For 10 crystals of space group C2/m that contain silver, the Young's modulus, bulk modulus and minimum optical phonon frequency were calculated with PET-OMat-S in UPET, and the results are collected in the following table.

```
crystal    Young's modulus (GPa)  bulk modulus (GPa)  min. optical phonon at Γ (cm⁻¹)
TaAg5                       81.2               108.2                               58
Ag3Mo5                      91.3               177.5                               29
Na6LiAgS4                   36.5                27.5                               59
In2Ag3Bi2                   26.0                50.5                               24
Co2Cu4Ag                   131.6               140.2                               83
AlCuAg                     100.8               102.8                               45
Ni2Ag3                      99.5               116.9                               91
Ni5Ag2                     117.8               153.0                               84
Al2NiAg                     94.2               106.7                               98
AgMo7                      226.1               224.8                               78
```

- The values of the Young's modulus extend from 26.0 GPa, obtained for In2Ag3Bi2, up to 226.1 GPa, obtained for AgMo7.
- Crystals with a higher bulk modulus tend to have a higher Young's modulus as well.
- The tendency does not hold for Ag3Mo5 and AlCuAg. Here Ag3Mo5 has the higher bulk modulus (177.5 GPa, against 102.8 GPa for AlCuAg), but its Young's modulus, 91.3 GPa, is lower than the 100.8 GPa found for AlCuAg.